The table below summarises the gap between filled and empty levels and maximum atomic spin moment of 9 point defects in crystals that contain hafnium. All values were obtained from HSE06 calculations performed in VASP 6.6.1. Structural relaxation was carried out beforehand at the PBEsol level.

| crystal | crystal structure | defect | gap between filled and empty levels (eV) | max. spin moment of an atom (μB) |
|---|---|---|---|---|
| HfO2 | P4_2/mnm | C-doped, cell of 24 atoms | 0.00 | 0.78 |
| HfSnO4 | Cmmm | Sn vacancy, +3% biaxial strain in the (001) plane, cell of 23 atoms | 0.10 | 0.71 |
| HfTiO4 | P2_12_12 | Ti vacancy, cell of 23 atoms | 0.47 | 0.70 |
| ZrHfO4 | P-4m2 | Hf vacancy, cell of 23 atoms | 2.06 | 0.69 |
| HfTi3O8 | Cmmm | 12.5% N | 1.88 | 0.55 |
| Hf2SiGeO8 | I-4 | Hf vacancy (site 1 of 2), cell of 23 atoms | 0.35 | 0.37 |
| Zr2HfTiO8 | P-42m | La-doped, cell of 24 atoms | 0.19 | 0.29 |
| HfSiC2 | P3m1 | Al-doped, cell of 32 atoms | 0.27 | 0.20 |
| ZrHf3O8 | P-42m | Sc-doped, cell of 24 atoms | 0.00 | 0.08 |

The Ti vacancy in HfTiO4 and the Hf vacancy in ZrHfO4 have nearly the same maximum atomic spin moment (0.70 μB and 0.69 μB) but clearly different values of the gap between filled and empty levels (0.47 eV and 2.06 eV). The maximum atomic spin moment and the gap between filled and empty levels do not appear to be related in any systematic way here.